### Results for crystals of four elements: shear modulus, mean nearest-neighbour distance, bulk modulus and density

Below are the shear modulus, mean nearest-neighbour distance, bulk modulus and density of 12 crystals of four elements. They were calculated with MACE, using MACE-MPA-0.

| crystal | structure | shear modulus (GPa) | mean nearest-neighbour distance (Å) | bulk modulus (GPa) | density (g/cm³) |
|---|---|---|---|---|---|
| ZrHfSn2O8 | C2/m | 89.1 | 2.0961 | 185.31 | 6.83 |
| Zr2TiTaO8 | C2/m | 86.0 | 2.0254 | 198.62 | 6.02 |
| YTaGe2O8 | I-4m2 | 75.6 | 1.8384 | 185.78 | 6.11 |
| Sr2NbRuO6 | P4/mbm | 56.4 | 2.1092 | 143.04 | 5.87 |
| Hf2Co3Si3Ge | Amm2 | 55.7 | 2.4434 | 163.08 | 9.04 |
| Mg3Zn2CdO6 | P1 | 35.4 | 2.0033 | 107.84 | 4.42 |
| Si11Ge2SnC2 | Cm | 33.8 | 2.1715 | 68.25 | 3.33 |
| AlGa2In9As12 | Cm | 22.1 | 2.6030 | 53.56 | 5.15 |
| Sc2PbB2O7 | R32 | 17.0 | 1.6140 | 71.22 | 3.47 |
| Na6CuAuO4 | Cmmm | 15.3 | 2.1168 | 37.76 | 3.57 |
| CsPbBr2Cl | P4/mmm | 8.5 | 3.1802 | 20.81 | 4.27 |
| YAlGa2As4 | Pm | 8.1 | 2.4994 | 56.85 | 4.42 |

Of all entries, the shear modulus of ZrHfSn2O8 was highest (89.1 GPa), and that of YAlGa2As4 was lowest (8.1 GPa). As a tendency, the shear modulus was higher for crystals with a higher bulk modulus. One exception was YAlGa2As4: its bulk modulus was higher than that of Na6CuAuO4 (56.85 GPa against 37.76 GPa), yet its shear modulus was lower (8.1 GPa against 15.3 GPa).